Each of the 7 crystals with the wurtzite structure in the table has been treated with PBE in SIESTA 5.4.2, and the elastic constant C11, band gap and longitudinal speed of sound given there are the results of these calculations.

| crystal | C11 (GPa) | band gap (eV) | longitudinal speed of sound (km/s) |
|---|---|---|---|
| HgTe | 67 | 0.000 | 2.84 |
| MnSe | 74 | 0.531 | 4.10 |
| HgSe | 80 | 0.000 | 3.13 |
| AlP | 146 | 1.974 | 7.85 |
| CuH | 153 | 0.617 | 4.87 |
| InN | 183 | 0.000 | 5.20 |
| BN | 927 | 5.322 | 16.09 |

Crystals with a higher longitudinal speed of sound tend to have a larger band gap as well. Counter to this trend, the longitudinal speed of sound of InN (5.20 km/s) is higher than that of MnSe (4.10 km/s), and yet the band gap of InN (0.000 eV) is smaller than that of MnSe (0.531 eV).